The table lists the density of states near the Fermi level, change in volume per atom and distance to the site's neighbours of 7 point defects in crystals that contain tin. All values were calculated with PBEsol in VASP.

| crystal | crystal structure | defect | DOS within 0.4 eV of the Fermi level (states/eV per atom) | change in volume (%) | mean distance to neighbours (Å) |
|---|---|---|---|---|---|
| Nb2SnC | P6_3/mmc | 25% N | 0.5 | -0.4 | 2.1578 |
| MnNi2Sn | Heusler | 12.5% In | 0.7 | 0.0 | 2.6027 |
| Sn | I4_1/amd | 3.12% Pb | 0.5 | 0.6 | 3.1397 |
| MgCu4Sn | F-43m | Pd-doped, cell of 24 atoms | 0.3 | 1.3 | 2.5633 |
| Si4GeSnC4 | R3m | 25% B | 0.1 | 4.8 | 2.0154 |
| Si4Ge2SnC3 | P3m1 | As-doped, cell of 30 atoms | 0.2 | 5.1 | 2.3181 |
| CdSnP2 | R3m | 25% Te | 0.3 | 11.0 | 2.8099 |

The table shows a tendency. A larger change in volume per atom usually comes with a lower density of states near the Fermi level. An exception appears with CdSnP2 with 25% Te and Si4GeSnC4 with 25% B. With 11.0 %, CdSnP2 with 25% Te has the larger change in volume per atom, while Si4GeSnC4 with 25% B has 4.8 %. The density of states near the Fermi level of CdSnP2 with 25% Te, 0.3 states/eV per atom, is higher than the 0.1 states/eV per atom of Si4GeSnC4 with 25% B. The largest change in volume per atom in the table belongs to CdSnP2 with 25% Te, with 11.0 %. The smallest belongs to Nb2SnC with 25% N, with -0.4 %.